# Calculated ionisation energy and band gap of films that contain oxygen

This table holds calculated ionisation energy and band gap for 19 films that contain oxygen. The calculations used revTPSS as implemented in VASP. Structures: relaxed with r2SCAN before these calculations.

| crystal | crystal structure | film | ionisation energy (eV) | band gap (eV) |
|---|---|---|---|---|
| Ag2O(111) | Pn-3m | 11.1 Å | 4.9 | 0.37 |
| GeO2(001) | rutile | 7.2 Å | 7.0 | 0.86 |
| SnO2(001) | P4_2/mnm | 6.4 Å | 6.8 | 1.01 |
| TaRhO4(110) | I4_1md | 4.7 Å | 7.2 | 1.04 |
| Ag4WO4(001) | I4/mmm | 4.8 Å | 5.2 | 1.42 |
| GeSnO4(100) | P-42_1m | 9.2 Å | 7.9 | 1.88 |
| NaIO4(001) | I4_1/a | 11.7 Å | 8.3 | 2.50 |
| ScTaO4(010) | P-1 | 10.2 Å | 3.5 | 2.52 |
| HfSnO4(110) | I4_1md | 9.7 Å | 7.8 | 2.58 |
| NaNO2(110) | Imm2 | 14.8 Å | 5.7 | 2.69 |
| ZrO2(100) | P4_2/nmc | 5.4 Å | 4.7 | 2.71 |
| MgTi2O5(001) | Cmcm | 5.0 Å | 5.9 | 2.89 |
| CaMoO4(001) | I4_1/a | 11.3 Å | 7.4 | 3.47 |
| MgSiO3(0001) | R-3 | 13.7 Å | 4.9 | 4.10 |
| ZrHfO4(010) | Pc | 5.2 Å | 7.3 | 4.20 |
| Al2O3(100) | C2/m | 11.5 Å | 6.9 | 4.63 |
| SiO2(100) | rutile | 6.3 Å | 8.8 | 4.99 |
| KClO3(010) | P2_1/m | 5.6 Å | 6.9 | 5.91 |
| CsClO4(001) | F-43m | 16.2 Å | 7.1 | 5.97 |

The band gap and the ionisation energy show no consistent connection here. Range of the ionisation energy: from 3.5 eV for ScTaO4(010) to 8.8 eV for SiO2(100).